Density of states near the Fermi level and volume per atom of crystals of three elements

This table gathers calculated density of states near the Fermi level and volume per atom for 7 crystals of three elements. The calculations were done in Quantum ESPRESSO 7.5 with RPBE. The column with the mean atomic mass needs no calculation, since the formula fixes it.

```
crystal     structure  DOS within 0.2 eV of the Fermi level (states/eV per atom)  volume per atom (Å³)  mean atomic mass (u)
InPtSn   half-Heusler                                                       0.33                23.260                   143
Zr2TeN           Pmm2                                                       0.59                18.880                    81
TaWMo2           P2/m                                                       0.42                16.590                   139
Ni2AgSn       Heusler                                                       0.62                15.345                    86
NiSiGe   half-Heusler                                                       0.35                14.994                    53
TaWN             P3m1                                                       0.61                13.127                   126
Mn3GaN          Pm-3m                                                       0.79                10.970                    50
```

- On the whole, the density of states near the Fermi level goes down as the volume per atom goes up: where the volume per atom is larger, the density of states near the Fermi level tends to be lower.
- Not every pair fits. Zr2TeN has a volume per atom of 18.880 Å³ and NiSiGe one of 14.994 Å³, so the volume per atom of Zr2TeN is larger, but the density of states near the Fermi level of Zr2TeN is higher: 0.59 states/eV per atom, compared with 0.35 states/eV per atom for NiSiGe.
- The 3 crystals that contain nitrogen have a mean density of states near the Fermi level of 0.66 states/eV per atom, the others one of 0.43 states/eV per atom.